**Exercise on crystals of space group Pmc2_1: maximum atomic spin moment and mean nearest-neighbour distance**

We start from 10 crystals of space group Pmc2_1. For each of them the table gives the maximum atomic spin moment and mean nearest-neighbour distance, calculated at the PBEsol level with VASP 6.6.1.

\begin{tabular}{lrr}
\hline
crystal & max. spin moment of an atom (μB) & mean nearest-neighbour distance (Å) \\
\hline
AlCoNO & 2.41 & 1.84 \\
CdCuGeO4 & 0.57 & 1.98 \\
Mn2SO3 & 2.81 & 1.95 \\
CdCuO2 & 0.55 & 1.99 \\
Co4GeSn & 0.82 & 2.41 \\
ZrCoGe2 & 0.14 & 2.46 \\
TaVSe5 & 1.04 & 2.40 \\
Mg3FeSi2O8 & 3.57 & 1.76 \\
HfVO4 & 1.00 & 1.87 \\
FeCoB2 & 1.01 & 1.95 \\
\hline
\end{tabular}

The maximum atomic spin moment ranges from 0.14 μB for ZrCoGe2 to 3.57 μB for Mg3FeSi2O8. Compare the mean nearest-neighbour distance with the maximum atomic spin moment: where the first is larger, the second is usually smaller.

Co4GeSn and CdCuO2 go against this. The mean nearest-neighbour distance is larger for Co4GeSn (2.41 Å) than for CdCuO2 (1.99 Å), whereas the maximum atomic spin moment of Co4GeSn, 0.82 μB, is larger than that of CdCuO2, 0.55 μB. A second exception is TaVSe5 compared with CdCuGeO4: the mean nearest-neighbour distance of TaVSe5 is larger (2.40 Å against 1.98 Å), yet its maximum atomic spin moment is larger (1.04 μB against 0.57 μB). Split the table into the 3 crystals that contain germanium and the rest. The mean maximum atomic spin moment is 0.51 μB in the first group and 1.77 μB in the second.